The 6 point defects in crystals that contain vanadium in the table below were calculated with SevenNet-0+D3(BJ) in SevenNet, and for each we give the distance to the site's neighbours and change in volume per atom.

| crystal | crystal structure | defect | mean distance to neighbours (Å) | change in volume (%) |
|---|---|---|---|---|
| LuVO4 | I4_1/a | 12.5% Se | 2.4174 | 13.48 |
| VF2 | P4_2/mnm | H-doped, +0.5% biaxial strain in the (001) plane, cell of 24 atoms | 2.0338 | -1.21 |
| MgVO2 | C2/m | Y-doped, cell of 32 atoms | 2.2453 | 4.07 |
| Cs2SrV4O12 | P4/mmm | 8.33% F | 1.9658 | 2.05 |
| Na3VO4 | I-42m | Ti-doped, cell of 32 atoms | 1.8349 | 0.66 |
| RbVF3 | cubic perovskite | Sn-doped, cell of 40 atoms | 2.2941 | 5.15 |

At the top end of the change in volume per atom values sits LuVO4 with 12.5% Se with 13.48 %. At the bottom end is H-doped VF2 with -1.21 %. As a rule, though not a strict one, the change in volume per atom increases along with the distance to the site's neighbours. One exception is given by H-doped VF2 and Cs2SrV4O12 with 8.33% F: the distance to the site's neighbours is larger for H-doped VF2 (2.0338 Å) than for Cs2SrV4O12 with 8.33% F (1.9658 Å), while the change in volume per atom is smaller for H-doped VF2 (-1.21 %) than for Cs2SrV4O12 with 8.33% F (2.05 %).